# Table of basal-plane phonon-limited resistivity at 300 K, electron mean free path at 300 K and density for crystals that contain nickel

Below are the basal-plane phonon-limited resistivity at 300 K, electron mean free path at 300 K and density of 10 crystals that contain nickel. All values were calculated with r2SCAN using the unnamed plane-wave code.

| crystal | structure | basal-plane phonon-limited resistivity at 300 K (μΩ cm) | electron mean free path at 300 K (nm) | density (g/cm³) |
|---|---|---|---|---|
| Ni2Si | I4/mmm | 6.4 | 20.2 | 6.6 |
| Al3CoNiRu | P3m1 | 8.8 | 27.7 | 6.8 |
| AlNiCu | P3m1 | 8.9 | 11.9 | 6.9 |
| BaNiCu2 | R3m | 9.3 | 10.4 | 6.5 |
| Al3NiCuPt | P4mm | 10.6 | 13.2 | 8.5 |
| NbAl5Ni4 | P4/mmm | 10.8 | 12.3 | 6.1 |
| AlNi5As | P4/mmm | 13.8 | 29.6 | 7.9 |
| Ni3Sn | P6_3/mmc | 17.2 | 12.3 | 9.8 |
| Nb2Al3Ni | P6_3/mmc | 34.5 | 15.6 | 6.1 |
| Ti2Al2NiCu2Pt | P-4m2 | 59.8 | 4.2 | 8.1 |

No clear relation between basal-plane phonon-limited resistivity at 300 K and density can be seen in this table.